The following table holds calculated values. It gives the surface energy and ionisation energy for 7 films that contain oxygen. The calculations used PBE+D4 in CP2K.

```
crystal       crystal structure   film  surface energy (J/m²)  ionisation energy (eV)
SiO2(001)                rutile  6.7 Å                    3.2                   7.027
Al2O3(0001)                R-3c  8.7 Å                    2.1                   6.610
MgO(11-20)             P6_3/mmc  5.2 Å                    1.3                   5.139
Bi2SeO2(101)             I4/mmm  7.5 Å                    0.7                   4.762
Bi2TeO2(101)             I4/mmm  3.8 Å                    0.7                   4.755
KBrO3(11-20)                R3m  8.9 Å                    0.2                   6.478
CaSO4(110)                F-43m  6.0 Å                    0.2                   7.418
```

Sorting these crystals by surface energy gives no clear pattern in the ionisation energy.